**Crystals that contain titanium: elastic constant C44 and maximum zone-centre phonon frequency without LO shift**

For 9 crystals that contain titanium, elastic constant C44 and maximum zone-centre phonon frequency without LO shift were computed at the PBE+D3(BJ) level using GPAW and are summarized in the table.

| crystal | structure | C44 (GPa) | max. phonon at Γ, no LO shift (cm⁻¹) |
|---|---|---|---|
| TiPbBr6 | R3 | 7 | 233.63 |
| TiPbCl6 | R3 | 7 | 315.35 |
| TiSnSe4 | P3m1 | 8 | 271.31 |
| TiPbI6 | R3 | 8 | 185.46 |
| TiSnS4 | P-3m1 | 13 | 372.70 |
| TiAsCl | P3m1 | 14 | 320.10 |
| HfTiS4 | P-3m1 | 16 | 357.59 |
| ZrTiS4 | P-3m1 | 17 | 368.05 |
| TiS2 | CdI2 type | 22 | 382.58 |

Crystals with a higher elastic constant C44 tend to have a higher maximum zone-centre phonon frequency without LO shift. Compared with TiPbCl6, TiPbI6 has a higher elastic constant C44 (8 GPa against 7 GPa), while its maximum zone-centre phonon frequency without LO shift is lower (185.46 cm⁻¹ against 315.35 cm⁻¹). Another exception concerns HfTiS4 and TiSnS4. Although HfTiS4 has the higher elastic constant C44 of the two (16 GPa against 13 GPa), the maximum zone-centre phonon frequency without LO shift of HfTiS4 is lower (357.59 cm⁻¹ against 372.70 cm⁻¹). Mean maximum zone-centre phonon frequency without LO shift: 370.23 cm⁻¹ for the 4 crystals that contain sulfur, 265.17 cm⁻¹ for the rest.